# Table of distance to the site's neighbours and density of states near the Fermi level for point defects in crystals that contain zirconium

Below are 18 point defects in crystals that contain zirconium with their distance to the site's neighbours and density of states near the Fermi level. I computed every value in VASP at the LDA level.

| crystal | crystal structure | defect | mean distance to neighbours (Å) | DOS within 0.4 eV of the Fermi level (states/eV per atom) |
|---|---|---|---|---|
| Zr | hcp | Nb-doped, cell of 36 atoms | 3.0971 | 1.12 |
| ZrTiSi2 | P2_1/m | 12.5% Ta | 2.6563 | 0.37 |
| ZrCo2 | cubic Laves | Sc-doped, cell of 24 atoms | 2.8163 | 1.18 |
| ZrHf3N4 | Imm2 | 6.67% Bi | 2.4306 | 0.24 |
| Zr2Ni | I4/mcm | 12.5% Cu, +1.2% biaxial strain in the (001) plane | 2.7038 | 1.07 |
| Zr6NiTe2 | P-62m | 5.56% Hf | 2.5405 | 0.72 |
| Zr2HfN3 | P-3m1 | 16.7% F | 2.5047 | 0.39 |
| ZrTaNb2N4 | P3m1 | Sb-doped, −2.4% biaxial strain in the (0001) plane, cell of 32 atoms | 2.3244 | 0.24 |
| ZrS | P4/nmm | Se-doped, cell of 32 atoms | 2.7123 | 0.58 |
| Zr5Hf3N8 | P-6m2 | 11.1% Ti | 2.2069 | 0.27 |
| ZrHfTiN3 | P3m1 | V-doped, cell of 24 atoms | 2.1623 | 0.38 |
| ZrHf2Al | Pmm2 | Sc-doped, cell of 32 atoms | 3.0528 | 0.94 |
| ZrTiPb2 | Pmma | 12.5% W | 3.1200 | 0.71 |
| ZrNbCN | R3m | 14.3% S | 2.4427 | 0.33 |
| ZrHfN2 | P-3m1 | Sc-doped, cell of 32 atoms | 2.2571 | 0.25 |
| Zr5SiSb3 | P6_3/mcm | 8.33% Sn | 3.1561 | 0.45 |
| ZrHfCN | P3m1 | S-doped, cell of 36 atoms | 2.4331 | 0.31 |
| ZrHf2TiSi8 | Pm | As-doped, cell of 24 atoms | 2.6799 | 0.30 |

I find the largest distance to the site's neighbours for Zr5SiSb3 with 8.33% Sn (3.1561 Å) and the smallest distance to the site's neighbours for V-doped ZrHfTiN3 (2.1623 Å). I see a tendency for crystals with a larger distance to the site's neighbours to have a higher density of states near the Fermi level too, with some exceptions. Zr5SiSb3 with 8.33% Sn has a larger distance to the site's neighbours than Zr2Ni with 12.5% Cu (3.1561 Å against 2.7038 Å), yet its density of states near the Fermi level is lower (0.45 states/eV per atom against 1.07 states/eV per atom). ZrHf3N4 with 6.67% Bi and V-doped ZrHfTiN3 also go against the tendency. ZrHf3N4 with 6.67% Bi has the larger distance to the site's neighbours (2.4306 Å against 2.1623 Å), yet its density of states near the Fermi level of 0.24 states/eV per atom is lower than that of V-doped ZrHfTiN3, which is 0.38 states/eV per atom. Averaged over the 8 crystals that contain nitrogen, the distance to the site's neighbours is 2.3452 Å. For the rest it is 2.8535 Å.